## Calculated transverse speed of sound, volume per atom, shear modulus and density for crystals that contain zinc

The table gives calculated values of the transverse speed of sound, volume per atom, shear modulus and density for 7 crystals that contain zinc. The calculations were done in SIESTA 5.4.2 with RPBE. In general, RPBE slightly overestimates volumes, which means the densities it gives are slightly too low. These results do not show whether each crystal can be produced in practice, and some of the structures exist only on paper.

| crystal | structure | transverse speed of sound (km/s) | volume per atom (Å³) | shear modulus (GPa) | density (g/cm³) |
|---|---|---|---|---|---|
| MgZnCd2O4 | Pm | 2.3 | 14.8 | 27.68 | 5.3 |
| ZnTe | zinc blende | 2.1 | 30.5 | 22.43 | 5.2 |
| ZnTe | wurtzite | 2.0 | 30.6 | 21.81 | 5.2 |
| ZnCd2Te2S | P3m1 | 1.6 | 32.2 | 12.82 | 5.0 |
| Zn2SeS | P-4m2 | 2.3 | 22.5 | 24.23 | 4.5 |
| Mg2Zn3Cd2Se7 | R3m | 2.0 | 27.3 | 18.60 | 4.4 |
| CaLiZn2 | F-43m | 1.9 | 19.0 | 13.99 | 3.9 |

Taking only the 3 crystals that contain tellurium, the mean transverse speed of sound comes out as 1.9 km/s, compared with 2.1 km/s for the remaining ones. On the whole, the transverse speed of sound tends to be higher where the shear modulus is higher.